### Calculated values of Drude plasma energy and product of resistivity and mean free path for crystals of space group P6_3/mmc

Using PBEsol in the unnamed plane-wave code, we calculate the Drude plasma energy and product of resistivity and mean free path for each of 7 crystals of space group P6_3/mmc. The table shows the values.

```
crystal  Drude plasma energy (eV)  resistivity × mean free path (×10⁻¹⁶ Ω m²)
SrIn2                        2.13                                      69.360
SrZnSi                       2.15                                      50.029
Zr2S                         2.73                                      25.650
Ti2S                         2.01                                      24.855
Hf2S                         3.16                                      21.552
SrPdAs                       4.63                                      15.057
Cd                           8.48                                       9.673
```

In most cases, a higher Drude plasma energy goes with a smaller product of resistivity and mean free path. SrZnSi and Ti2S go against this tendency. The Drude plasma energy of SrZnSi is higher (2.15 eV against 2.01 eV), yet its product of resistivity and mean free path is larger (50.029 ×10⁻¹⁶ Ω m² against 24.855 ×10⁻¹⁶ Ω m²). The Drude plasma energy is highest for Cd, at 8.48 eV, and lowest for Ti2S, at 2.01 eV. Down the group, the Drude plasma energy grows step by step: Ti2S 2.01 eV, Zr2S 2.73 eV, Hf2S 3.16 eV.